# A comparison of defect formation energy, maximum atomic spin moment and maximum shift of a host atom in point defects in crystals that contain chlorine

The table below lists the defect formation energy, maximum atomic spin moment and maximum shift of a host atom of 7 point defects in crystals that contain chlorine, calculated with rVV10 in the unnamed plane-wave code.

```
crystal	crystal structure	defect	defect formation energy (eV)	max. spin moment of an atom (μB)	max. shift of a host atom (Å)
MgCl2	CdI2 type	Cl interstitial, +1% biaxial strain in the (0001) plane, cell of 73 atoms	5.49	0.5	0.320
Ag2ReCl6	R-3	Ag-on-Re antisite, cell of 36 atoms	1.29	1.3	0.968
CoCl2	C2/m	Co vacancy, cell of 35 atoms	1.30	2.5	0.180
Mg2FeBr5Cl	P3m1	Mg vacancy (next to 6 Br), cell of 35 atoms	5.65	3.5	0.087
ZrI2Cl2	P2/c	Cl vacancy, cell of 29 atoms	3.88	0.3	0.299
MoCl3	C2/m	Mo vacancy, cell of 31 atoms	-2.39	1.4	0.220
PaCl5	C2/c	Cl vacancy (site 1 of 3), cell of 35 atoms	0.06	0.2	0.835
```

In the majority of cases, the crystals of larger maximum shift of a host atom are those of smaller maximum atomic spin moment. The Ag-on-Re antisite in Ag2ReCl6 and the Cl vacancy in ZrI2Cl2 go against this tendency. The Ag-on-Re antisite in Ag2ReCl6 has the larger maximum shift of a host atom of the two (0.968 Å against 0.299 Å). Yet its maximum atomic spin moment is larger: 1.3 μB against 0.3 μB. Among the crystals in the table, the Ag-on-Re antisite in Ag2ReCl6 has the largest maximum shift of a host atom, at 0.968 Å, and the Mg vacancy in Mg2FeBr5Cl has the smallest maximum shift of a host atom, at 0.087 Å. Defect energies are given for neutral defects, taking the pure elements as the source and sink of exchanged atoms.